We consider 16 films that contain silver. Their work function and mean nearest-neighbour distance were computed in VASP 6.6.1 at the PBE level and are listed below.

| crystal | crystal structure | film | work function (eV) | mean nearest-neighbour distance (Å) |
|---|---|---|---|---|
| Li3Y2Ag5(110) | – | 11 Å, Y at the surface | 2.975 | 2.7454 |
| Li3Ag2Pd(001) | – | 9 Å, Pd at the surface | 3.525 | 2.7165 |
| ScAg(110) | – | 12 Å, Sc at the surface | 3.599 | 2.9139 |
| In2Ag(0001) | – | 7 Å, In at the surface | 3.651 | 2.9167 |
| Sc3Cd2Ag5(110) | – | 12 Å, Cd at the surface | 3.978 | 2.9167 |
| Mg2AgAu(111) | – | 7 Å, Mg at the surface | 3.993 | 2.9205 |
| AlAg(11-20) | WC type | 10.4 Å | 4.073 | 2.7203 |
| Sr2AgO4(001) | I4/mmm | 18.7 Å | 4.100 | 2.1793 |
| AgPb(110) | CsCl type | 7.8 Å | 4.100 | 3.1221 |
| In3Ag5Sn2(100) | – | 12 Å, Sn at the surface | 4.185 | 2.9358 |
| Al2Ag(10-10) | – | 7 Å, Ag at the surface | 4.260 | 2.8068 |
| Li2Ag3Au(10-10) | – | 8 Å, Au at the surface | 4.491 | 2.6927 |
| Ag3Au(0001) | – | 10 Å, Ag at the surface | 4.558 | 2.9193 |
| Ni2AgAu2(001) | – | 7 Å, Ni at the surface | 4.618 | 2.5575 |
| AgAu3Pd2(100) | – | 14 Å, Pd at the surface | 5.178 | 2.8464 |
| Ag3Ir2(001) | – | 10 Å, Ir at the surface | 5.596 | 2.8553 |

For these crystals, the work function and the mean nearest-neighbour distance appear to be unrelated.